The table lists the elastic constant C12, elastic constant C33, elastic constant C44 and elastic constant C13 of 13 crystals of two elements, calculated with optB88-vdW in SIESTA.

| crystal | structure | C12 (GPa) | C33 (GPa) | C44 (GPa) | C13 (GPa) |
|---|---|---|---|---|---|
| TiO2 | P4_2/mnm | 197.1 | 476.8 | 116.6 | 155.07 |
| BP | P6_3/mmc | 111.0 | 39.4 | 8.4 | -1.64 |
| IrPb | P6/mmm | 100.1 | 204.3 | 31.0 | 73.13 |
| ZnSe | R3m | 52.8 | 118.6 | 24.3 | 42.62 |
| PtSe2 | CdI2 type | 46.5 | 24.9 | 19.1 | 25.77 |
| TiS2 | P6_3mc | 33.5 | 47.2 | 7.5 | 13.81 |
| SnS2 | CdI2 type | 31.6 | 33.0 | 12.9 | 19.65 |
| InF3 | R-3c | 31.0 | 83.2 | 37.2 | 46.38 |
| ZrS2 | P6_3mc | 30.4 | 43.2 | 7.4 | 12.91 |
| HgCl2 | R-3m | 24.4 | 27.7 | 7.1 | 15.07 |
| HgTe | P3_121 | 21.4 | 63.2 | 23.7 | 31.26 |
| Na2Zn | I4/mcm | 17.1 | 50.2 | 11.6 | 11.97 |
| AlF3 | R-3c | -39.5 | 182.6 | 88.5 | 35.37 |

When we move to crystals whose elastic constant C44 is higher, the elastic constant C13 mostly becomes higher too. Compare BP with HgCl2: the elastic constant C44 is 8.4 GPa for BP and 7.1 GPa for HgCl2, while the elastic constant C13 is -1.64 GPa and 15.07 GPa. So the crystal with the higher elastic constant C44 here has the lower elastic constant C13. Na2Zn and TiS2 also break the tendency: Na2Zn has the higher elastic constant C44, 11.6 GPa against 7.5 GPa, but its elastic constant C13 of 11.97 GPa is lower than the 13.81 GPa of TiS2. The lowest elastic constant C13 belongs to BP (-1.64 GPa), the highest elastic constant C13 to TiO2 (155.07 GPa).